Listed below are the density of states near the Fermi level and volume per atom of 8 crystals of two elements, as calculated with LDA in CP2K. Unlike the other columns, the mean atomic mass was not calculated but taken from the formula.

| crystal | structure | DOS within 0.2 eV of the Fermi level (states/eV per atom) | mean atomic mass (u) | volume per atom (Å³) |
|---|---|---|---|---|
| Ge3Sn | P6_3mc | 0.0 | 84.1 | 24.530 |
| CoSi | Pnma | 0.6 | 43.5 | 11.037 |
| Ni3Si | Cu3Au type | 0.5 | 51.0 | 10.066 |
| AlCd | CsCl type | 0.4 | 69.7 | 19.379 |
| BN | WC type | 0.2 | 12.4 | 5.702 |
| CuO | P4_2/mmc | 0.5 | 39.8 | 10.499 |
| ZrBi | P6_3/mmc | 0.4 | 150.1 | 25.366 |
| TiCu | WC type | 1.0 | 55.7 | 13.340 |

The largest volume per atom in the table belongs to ZrBi, at 25.366 Å³, and the smallest to BN, at 5.702 Å³. A larger volume per atom usually goes with a higher mean atomic mass in this table, with some exceptions. Not every pair follows this. CoSi has a larger volume per atom than Ni3Si, 11.037 Å³ against 10.066 Å³, yet its mean atomic mass is lower: 43.5 u against 51.0 u.